Band gap, electron affinity and ionisation energy for a set of sheets that contain hafnium

The following values of band gap, electron affinity and ionisation energy were computed for 10 sheets that contain hafnium. All calculations were performed with PBE0@PBE in GPAW. The geometries were taken from an earlier relaxation carried out with r2SCAN+D3(BJ).

| crystal | form | band gap (eV) | electron affinity (eV) | ionisation energy (eV) |
|---|---|---|---|---|
| Hf3Se5S | 2 layers | 2.140 | 4.3 | 6.4 |
| HfSe2 | 2 layers | 2.033 | 4.3 | 6.4 |
| ZrHf4Se10 | single layer | 2.070 | 4.3 | 6.4 |
| Zr2Hf3SeS9 | single layer | 2.721 | 4.4 | 7.1 |
| HfS3 | 3 layers | 2.727 | 4.1 | 6.8 |
| ZrHf3Se8 | 2 layers | 1.953 | 4.4 | 6.3 |
| HfSeS | turned 180°, Se over Hf | 2.295 | 4.3 | 6.6 |
| Hf2SeS3 | single layer | 2.505 | 4.4 | 6.9 |
| HfS2 | 4 layers | 2.768 | 4.5 | 7.2 |
| Hf2Se3S | 2 layers | 2.057 | 4.4 | 6.5 |

Of the crystals listed, HfS2 has the largest band gap (2.768 eV), while ZrHf3Se8 has the smallest band gap (1.953 eV). As a rule, though not without exceptions, the ionisation energy is higher for those crystals whose band gap is larger. Exceptions do occur. For Hf3Se5S, a band gap of 2.140 eV is found together with an ionisation energy of 6.4 eV, and for Hf2Se3S, a band gap of 2.057 eV together with an ionisation energy of 6.5 eV. Thus Hf3Se5S has the larger band gap, but its ionisation energy is lower. The table may be divided into the 7 crystals that contain sulfur and the others. The mean band gap is 2.459 eV in the first group and 2.019 eV in the second.